The following table gives calculated mean nearest-neighbour distance, lattice parameter b and density for 6 crystals of space group Cm that contain antimony. The calculations used HSE06 and were carried out in the unnamed code. The mean atomic mass is listed for reference only. It is taken from the formula and was not calculated.

| crystal | mean nearest-neighbour distance (Å) | mean atomic mass (u) | b (Å) | density (g/cm³) |
|---|---|---|---|---|
| AlGaInSb3 | 2.69 | 96.1 | 4.4408 | 5.153 |
| Ga4SbAs3 | 2.49 | 78.2 | 4.0895 | 5.321 |
| In6Sb3As2P | 2.67 | 102.9 | 4.4491 | 5.481 |
| In6Sb3PN2 | 2.43 | 92.8 | 4.1385 | 5.857 |
| In6Bi2Sb3P | 2.76 | 125.3 | 4.5965 | 6.048 |
| Sr2MgCd3Bi2Sb2 | 3.01 | 119.8 | 4.7960 | 6.309 |

Of the crystals listed, Sr2MgCd3Bi2Sb2 has the largest lattice parameter b (4.7960 Å) and Ga4SbAs3 has the smallest lattice parameter b (4.0895 Å). In most rows, a larger lattice parameter b is paired with a higher mean atomic mass. Treat this as a tendency, not a rule. A counterexample: Sr2MgCd3Bi2Sb2 (lattice parameter b 4.7960 Å, mean atomic mass 119.8 u) and In6Bi2Sb3P (lattice parameter b 4.5965 Å, mean atomic mass 125.3 u). The lattice parameter b of Sr2MgCd3Bi2Sb2 is larger, yet its mean atomic mass is lower.